Given below: effective electron mass, minimum direct gap and volume per atom of 9 crystals of three elements. All values were calculated with revPBE, using VASP.

```
crystal           electron mass (mₑ)  minimum direct gap (eV)  volume per atom (Å³)
AlB2N3 (I-4m2)                   0.4                    3.600                 7.481
Mg4TeS3 (Cm)                     0.3                    1.973                26.157
Si3Ge3N8 (R-3m)                  0.3                    1.667                 9.397
Zn5PbS6 (P3m1)                   1.0                    1.391                22.820
Si3SnC4 (Amm2)                   0.3                    1.340                12.025
Zn5SnS6 (P3m1)                   1.0                    1.033                22.564
InBN2 (P3m1)                     0.1                    0.744                10.925
Al2SbAs (P-4m2)                  0.1                    0.716                27.221
Sc2AlN3 (I4/mmm)                 0.2                    0.481                10.836
```

Of all entries, Al2SbAs has the largest volume per atom and AlB2N3 the smallest: 27.221 Å³ and 7.481 Å³. Volume per atom and minimum direct gap appear unrelated in these data. Of the crystals, 4 contain nitrogen. Their mean volume per atom is 9.660 Å³, against 22.157 Å³ for the others.